Calculated band gaps of crystals of space group P-6m2

The band gaps reported here for 8 crystals of space group P-6m2 are calculated values. They were obtained with VASP, using HSE03. Prior to these calculations, all structures had been relaxed with rev-vdW-DF2. The mean atomic mass depends only on the chemical formula and is therefore not a result of the calculations.

\begin{tabular}{lrr}
\hline
crystal & mean atomic mass (u) & band gap (eV) \\
\hline
BN & 12 & 5.430 \\
Ga2PCl & 51 & 1.244 \\
AlB3P2N2 & 19 & 0.958 \\
BP & 21 & 0.950 \\
MgSnS2 & 52 & 0.304 \\
BSb & 66 & 0.267 \\
TiMoS4 & 45 & 0.000 \\
Zn2PBr & 60 & 0.000 \\
\hline
\end{tabular}

The 4 crystals that contain boron have a mean band gap of 1.901 eV, whereas the mean for the remaining crystals is 0.387 eV. Where the mean atomic mass is higher, the band gap is mostly smaller. One deviation from the trend is found when Ga2PCl is compared with BP: with a higher mean atomic mass (51 u against 21 u), Ga2PCl nevertheless has a band gap that is larger (1.244 eV against 0.950 eV). Another deviation is observed for MgSnS2 and TiMoS4. The higher mean atomic mass is obtained for MgSnS2 (52 u, against 45 u for TiMoS4), but the band gap of MgSnS2, 0.304 eV, is larger than the value of 0.000 eV obtained for TiMoS4.